Calculations with LDA in SIESTA 5.4.2 supply the formation energy, elastic constant C44 and Debye temperature of the 6 crystals that contain gold shown below.

```
crystal     structure  formation energy (eV/atom)  C44 (GPa)  elastic Debye temperature (K)
MgAu        CsCl type                      -0.665         74                          256.0
InAuO2           R-3m                      -1.206         13                          249.4
MgAu3      Cu3Au type                      -0.419         51                          192.7
AgAu3      Cu3Au type                      -0.046         57                          183.0
NaAuSe       P6_3/mmc                      -0.475         11                          164.9
ZnGaAu   half-Heusler                      -0.124         16                          131.7
```

Crystals with a higher Debye temperature tend, on the whole, to have a lower formation energy. The tendency does not hold for MgAu and InAuO2. With a Debye temperature of 256.0 K, MgAu lies above InAuO2 at 249.4 K, yet the formation energy of MgAu is higher, with -0.665 eV/atom against -1.206 eV/atom.